**Defect formation energy and gap between filled and empty levels of point defects in crystals that contain lithium**

The values of defect formation energy and gap between filled and empty levels shown here for 10 point defects in crystals that contain lithium were obtained from calculations with PBE, run in SIESTA.

| crystal | crystal structure | defect | defect formation energy (eV) | gap between filled and empty levels (eV) |
|---|---|---|---|---|
| LiHF2 | R-3m | H vacancy, −2% biaxial strain in the (0001) plane, cell of 31 atoms | 3.963 | 1.04 |
| Li2TaNbO6 | R3 | Nb-on-Li antisite (site 1 of 2), cell of 40 atoms | 2.523 | 0.44 |
| LiCrAsBr | P3m1 | As vacancy, cell of 35 atoms | 1.840 | 0.43 |
| Li2NbSbO6 | R3 | Nb vacancy, cell of 39 atoms | 16.725 | 0.18 |
| LiNbO3 | R-3 | Nb-on-Li antisite, cell of 40 atoms | 2.810 | 0.03 |
| LiSiNO | Pca2_1 | Li interstitial, cell of 33 atoms | 2.673 | 0.00 |
| Li16Nb2N8O | R-3 | Li interstitial, cell of 28 atoms | 2.379 | 0.00 |
| LiNbO2 | P6_3/mmc | Li interstitial, +1% biaxial strain in the (0001) plane, cell of 33 atoms | 2.744 | 0.00 |
| LiAgO | P-42m | Li vacancy, cell of 23 atoms | 3.050 | 0.00 |
| NaLiNb2O6 | R3 | Li-on-Nb antisite (site 2 of 2), cell of 40 atoms | 11.416 | 0.00 |

The defect formation energy and the gap between filled and empty levels vary largely independently of one another across the table.

Each defect is treated as neutral, and its energy is taken for atoms exchanged with the pure elements.